### Computed ionisation energy and band gap of single layers

Tabulated are calculated ionisation energy and band gap (HSE06, VASP) for 9 single layers. Geometries come from an earlier relaxation with PBEsol.

| crystal | ionisation energy (eV) | band gap (eV) |
|---|---|---|
| MnCl2 | 7.61 | 4.50 |
| Ge2IBr3 | 6.59 | 2.85 |
| WMo2S6 | 6.23 | 2.23 |
| BiSb5Se9 | 5.72 | 1.02 |
| PbI2 | 6.83 | 3.28 |
| Bi6Te6SeS2 | 5.89 | 1.51 |
| BiSbBr6 | 7.28 | 3.30 |
| Rb2O | 2.05 | 0.93 |
| GeSn2Se4S2 | 6.44 | 1.18 |

Among these crystals, MnCl2 shows the largest band gap and Rb2O the smallest, with 4.50 eV and 0.93 eV. Where the ionisation energy is higher, the band gap is usually larger too. An exception is GeSn2Se4S2: its ionisation energy is higher than that of WMo2S6 (6.44 eV against 6.23 eV), yet its band gap is smaller (1.18 eV against 2.23 eV). The mean band gap is 1.24 eV for the 3 crystals that contain selenium and 2.85 eV for all others.